# Maximum zone-centre phonon frequency without LO shift and lattice parameter c across crystals of space group I4/mmm that contain aluminium

This table lists 7 crystals of space group I4/mmm that contain aluminium. For each one it gives the maximum zone-centre phonon frequency without LO shift and lattice parameter c. All values were calculated with PBEsol in GPAW 26.7.0.

```
crystal  max. phonon at Γ, no LO shift (cm⁻¹)   c (Å)
AlRe2                                     349   9.626
Al2Ni                                     455   7.958
Al2Cu                                     278  11.339
Al3W                                      373   8.217
CaAl2                                     267  11.715
Al2Ga                                     277  11.918
AlPt2                                     351  10.733
```

Now compare the lattice parameter c with the maximum zone-centre phonon frequency without LO shift. A larger lattice parameter c mostly comes with a lower maximum zone-centre phonon frequency without LO shift. But look at Al2Ga and CaAl2. Al2Ga has the larger lattice parameter c, 11.918 Å against 11.715 Å. Yet its maximum zone-centre phonon frequency without LO shift is higher: 277 cm⁻¹ against 267 cm⁻¹.